For 10 crystals of space group P3m1, the table gives the elastic constant C44 and formation energy as calculated with rVV10. The calculations were run in the unnamed code.

| crystal | C44 (GPa) | formation energy (eV/atom) |
|---|---|---|
| ZnGe2SnO5 | 4 | −1.26 |
| Ge3I5Br | 7 | −0.74 |
| Sn3I5Br | 7 | −0.91 |
| Pb3I5Br | 8 | −1.02 |
| Re4Te5S3 | 10 | 0.08 |
| Ga3InTe4 | 10 | −0.31 |
| W2MoO6 | 14 | −2.02 |
| Sc2GeSb2Te7 | 24 | −0.55 |
| CaAlSiH | 34 | −0.42 |
| Sc5InSbN5 | 38 | −1.28 |

- The highest elastic constant C44 in the table belongs to Sc5InSbN5 (38 GPa), and the lowest to ZnGe2SnO5 (4 GPa).
- The values in the table do not show any clear tendency linking the elastic constant C44 with the formation energy.
- Among the crystals, 3 contain bromine. Their mean elastic constant C44 is 7 GPa, compared with 19 GPa for the remaining ones.